### Calculated elastic constant C11 and minimum optical phonon frequency for crystals of three elements

The table below lists the elastic constant C11 and minimum optical phonon frequency of 9 crystals of three elements, calculated with PET-OMat-S in UPET 0.3.1.

\begin{tabular}{lrrr}
\hline
crystal & structure & C11 (GPa) & min. optical phonon at Γ (cm⁻¹) \\
\hline
ZrHfNb4 & F-43m & 156 & 106.62 \\
FeMo4S8 & F-43m & 111 & 105.07 \\
Al4Pt3Ir & R3 & 289 & 86.58 \\
MgTaPt2 & P4/mmm & 272 & 85.86 \\
Mg3Ag2S4 & P-43m & 67 & 55.75 \\
TaSbS2 & P-6m2 & 152 & 47.86 \\
K5AgS3 & P-62m & 32 & 37.31 \\
GaAuTe2 & R3m & 65 & 29.73 \\
Sn2SeS & R-3m & 81 & -41.76 \\
\hline
\end{tabular}

The elastic constant C11 is highest for Al4Pt3Ir, where it reaches 289 GPa, and lowest for K5AgS3, where it comes to 32 GPa. We can see a general tendency here: where the elastic constant C11 is higher, the minimum optical phonon frequency is mostly higher as well. The tendency does not hold for Al4Pt3Ir and ZrHfNb4. With a higher elastic constant C11 (289 GPa against 156 GPa), Al4Pt3Ir still has a lower minimum optical phonon frequency (86.58 cm⁻¹ against 106.62 cm⁻¹). We see the same kind of departure in MgTaPt2 and FeMo4S8. Of the two, MgTaPt2 has the higher elastic constant C11, with 272 GPa against 111 GPa for FeMo4S8, and yet the minimum optical phonon frequency of MgTaPt2, 85.86 cm⁻¹, is lower than that of FeMo4S8, 105.07 cm⁻¹. The 5 crystals that contain sulfur have a mean elastic constant C11 of 89 GPa, while the remaining ones average 196 GPa. A negative phonon frequency in this table is the conventional way of writing an imaginary one, so its presence indicates that the structure, as given, is not stable.